We look at 10 crystals of space group R-3. Their mean nearest-neighbour distance and density were calculated with MACE-MPA-0. The code was MACE 0.3.16. Note on the mass column: it is taken from the formula, not from the calculations.

```
crystal    mean nearest-neighbour distance (Å)  density (g/cm³)  mean atomic mass (u)
PdPt3Bi8                                 2.820           12.306                 197.0
Ir3WO8                                   2.031           11.843                  74.0
BaMo6S8                                  2.460            5.368                  64.6
MgHfO3                                   2.051            7.053                  50.2
CdGeO3                                   1.975            6.549                  46.6
ZrTiZn2O6                                1.990            5.312                  36.6
CrFeO3                                   1.999            4.892                  31.2
Na6CuAgO4                                2.120            3.268                  31.1
InCuC2O6                                 1.492            4.482                  29.8
NaBiH6                                   1.966            3.420                  29.8
```

Compare mean atomic mass and mean nearest-neighbour distance. In most cases, the crystal with the higher mean atomic mass also has the larger mean nearest-neighbour distance. CdGeO3 and Na6CuAgO4 are one exception. The mean atomic mass of CdGeO3 is higher (46.6 u against 31.1 u). But its mean nearest-neighbour distance is smaller (1.975 Å against 2.120 Å). The mean nearest-neighbour distance ranges from 1.492 Å for InCuC2O6 to 2.820 Å for PdPt3Bi8.